# Crystals of three elements: minimum direct gap and density

For 16 crystals of three elements I ran PBEsol calculations in VASP. The table shows the resulting minimum direct gap and density.

| crystal | structure | minimum direct gap (eV) | density (g/cm³) |
|---|---|---|---|
| KTaO3 | R-3 | 4.6 | 5.879 |
| Al2BN3 | P6_3mc | 4.5 | 3.286 |
| ZrTi3O8 | I-42m | 2.5 | 4.960 |
| CsPbI3 | Pnma | 2.4 | 5.461 |
| K2SnO3 | Pnma | 2.3 | 3.896 |
| YIn3O6 | R3 | 2.1 | 6.671 |
| YAl3N4 | Pmmm | 1.5 | 4.676 |
| CaCdO2 | P-3m1 | 1.4 | 4.877 |
| B4AsP3 | I-42m | 1.2 | 3.641 |
| AgAsS2 | R-3 | 1.2 | 5.004 |
| La4Se3O4 | Amm2 | 1.2 | 6.337 |
| B4SbAs3 | Cm | 1.2 | 5.517 |
| Ca4Sb2Se | P-6m2 | 1.1 | 3.372 |
| Zn2HgS3 | I-4m2 | 0.9 | 5.595 |
| TiMnO3 | R3c | 0.9 | 4.819 |
| Cd5Se2S3 | Cm | 0.7 | 5.189 |

I get the highest density for YIn3O6, 6.671 g/cm³, and the lowest density for Al2BN3, 3.286 g/cm³. For these entries the minimum direct gap and the density look unrelated, at least without a clear trend one way or the other. The 3 crystals that contain boron have a mean density of 4.148 g/cm³, the others one of 5.134 g/cm³.